## Calculated volume per atom, formation energy and band gap of crystals of 5 elements

For 11 crystals of 5 elements, the volume per atom, formation energy and band gap were calculated with PBE using VASP and are given below. The mean atomic mass is not a calculated result but follows directly from the formula.

```
crystal        structure  volume per atom (Å³)  formation energy (eV/atom)  band gap (eV)  mean atomic mass (u)
Co4NiPdGe2O8        C2/m                10.438                       -0.93           0.00                    42
Mg2Zn2SiGeO8          Cm                11.233                       -2.10           2.61                    29
YSc4GaIn2N8         Immm                12.200                       -1.01           0.00                    43
BaSrTiRuO6        P4/mmm                12.708                       -2.45           0.00                    47
Co2Ni4PtIrSi8         Pm                12.848                       -0.56           0.00                    60
Fe2CoNi2Pd2Pt       Pmmm                13.014                       -0.08           0.00                    87
In2B2SbAs2P         Pmm2                21.460                        0.25           0.00                    69
Al2Ga4SbAs2P3         Cm                23.126                       -0.37           0.63                    58
Na2BiSbSeS3         Imm2                24.064                       -0.66           0.36                    69
Al3In3SbAs2P3         Pm                25.747                       -0.32           0.00                    66
Ga3In3SbAs4P          Pm                27.135                       -0.23           0.00                    84
```

In general, the mean atomic mass is higher where the volume per atom is larger. The tendency fails for Al3In3SbAs2P3 and Fe2CoNi2Pd2Pt. Although Al3In3SbAs2P3 has the larger volume per atom, 25.747 Å³ against 13.014 Å³, its mean atomic mass of 66 u is lower than the 87 u of Fe2CoNi2Pd2Pt. Among these crystals, the volume per atom is largest for Ga3In3SbAs4P, at 27.135 Å³, and smallest for Co4NiPdGe2O8, at 10.438 Å³. Although the volume per atom of Co2Ni4PtIrSi8 (12.848 Å³) is close to that of Fe2CoNi2Pd2Pt (13.014 Å³), their mean atomic mass differs clearly: 60 u against 87 u. Averaged over the 5 crystals that contain antimony, the volume per atom is 24.306 Å³, compared with 12.073 Å³ for the rest.

Because PBE usually yields volumes slightly above the measured ones, the resulting densities are slightly underestimated.